### Outward shift of the neighbours and defect formation energy of point defects in crystals that contain sulfur

Each of the 11 point defects in crystals that contain sulfur below appears with its outward shift of the neighbours and defect formation energy. The values come from calculations with PET-OMat-S in UPET.

| crystal | crystal structure | defect | mean outward shift of neighbours (Å) | defect formation energy (eV) |
|---|---|---|---|---|
| Lu4Se3S | Pm-3m | Lu vacancy (next to 6 Se), cell of 31 atoms | −0.1 | −0.58 |
| Al2CuS4 | – | Cu vacancy, sheet, cell of 27 atoms | 0.8 | 0.01 |
| Pb4Te2SeS | Pmm2 | Pb vacancy (site 3 of 4), cell of 31 atoms | 0.0 | 1.76 |
| Pb2SeS | P4/mmm | S vacancy, cell of 31 atoms | −0.1 | 2.12 |
| FeS2 | Pnnm | Fe vacancy, cell of 47 atoms | 0.0 | 2.34 |
| Zn3Se2S | P6_3mc | Zn vacancy (next to 4 Se), cell of 35 atoms | −0.1 | 2.89 |
| SnSeS | – | Sn vacancy (next to 2 S and 4 Se), sheet, cell of 26 atoms | −0.1 | 3.47 |
| Mg2Cd4Se3S3 | P-3m1 | Mg vacancy, cell of 35 atoms | 0.2 | 3.72 |
| GeS2 | I-42d | S-on-Ge antisite, cell of 24 atoms | 0.0 | 3.74 |
| W2MoS6 | – | Mo-on-S antisite (next to 2 Mo and 1 W), sheet, cell of 27 atoms | 0.0 | 5.28 |
| BaTiAg2S4 | I222 | Ti vacancy, cell of 31 atoms | −0.4 | 6.57 |

We find no clear connection between the defect formation energy and the outward shift of the neighbours among these crystals. At the top of the range in defect formation energy stands the Ti vacancy in BaTiAg2S4 with 6.57 eV. At the bottom stands the Lu vacancy in Lu4Se3S with −0.58 eV. All defects here are neutral. Their energies assume that atoms are exchanged with the pure elements.